### Films with (100) faces that contain germanium: surface energy, mean nearest-neighbour distance and density of states near the Fermi level

This section collects surface energy, mean nearest-neighbour distance and density of states near the Fermi level for 8 films with (100) faces that contain germanium. All values are my own PBEsol results from GPAW 26.7.0.

```
crystal        crystal structure    film  surface energy (J/m²)  mean nearest-neighbour distance (Å)  DOS within 0.2 eV of the Fermi level (states/eV per atom)
NiPdGe2(100)              Pmn2_1   5.3 Å                  1.419                               2.3549                                                       0.44
CoPdGe(100)               P4/nmm   8.9 Å                  1.836                               2.3902                                                       0.97
CaNi2Ge2(100)             I4/mmm   6.1 Å                  1.350                               2.4238                                                       0.54
RuMoGe2(100)                P2_1   9.8 Å                  2.277                               2.4652                                                       0.78
Ti2SiGe(100)              Pmn2_1   5.5 Å                  1.921                               2.4836                                                       0.62
TiGe2(100)                  Fddd   6.2 Å                  1.833                               2.5463                                                       0.86
WSiGe(100)                P4/nmm   9.8 Å                  2.546                               2.5784                                                       0.55
Hf3Ge2(100)               P4/mbm  10.7 Å                  2.383                               2.6878                                                       0.87
```

The mean nearest-neighbour distance ranges from 2.3549 Å for NiPdGe2(100) to 2.6878 Å for Hf3Ge2(100). Where the mean nearest-neighbour distance is larger, the surface energy tends to be higher too. TiGe2(100) goes against this. Its mean nearest-neighbour distance is larger than that of RuMoGe2(100) (2.5463 Å against 2.4652 Å), yet its surface energy is lower (1.833 J/m² against 2.277 J/m²).